I calculated the mean nearest-neighbour distance and surface energy of 7 films with (111) faces with SevenNet-0, using SevenNet 0.13.0, and the values are collected in the table below.

| crystal | crystal structure | film | mean nearest-neighbour distance (Å) | surface energy (J/m²) |
|---|---|---|---|---|
| Ru(111) | fcc | 6.5 Å | 2.578 | 2.6 |
| CrAu3(111) | Cu3Au type | 7.0 Å | 2.877 | 0.7 |
| Au(111) | fcc | 14.2 Å | 2.948 | 0.7 |
| VZn3(111) | Cu3Au type | 8.7 Å | 2.659 | 1.1 |
| W(111) | bcc | 10.0 Å | 2.586 | 4.6 |
| Al(111) | fcc | 7.0 Å | 2.820 | 0.6 |
| In8Ag3Au(111) | Pm-3m | 7.6 Å | 2.883 | 0.4 |

I get the largest mean nearest-neighbour distance for Au(111) (2.948 Å) and the smallest mean nearest-neighbour distance for Ru(111) (2.578 Å). I see a general trend: a larger mean nearest-neighbour distance usually comes with a lower surface energy.

I'd point out Au(111) and Al(111) as a counterexample. Au(111) has a mean nearest-neighbour distance of 2.948 Å and Al(111) one of 2.820 Å, while their surface energies are 0.7 J/m² and 0.6 J/m², so the surface energy of Au(111) is higher. Although Ru(111) and W(111) are about level in mean nearest-neighbour distance, at 2.578 Å and 2.586 Å, they are well apart in surface energy, at 2.6 J/m² and 4.6 J/m².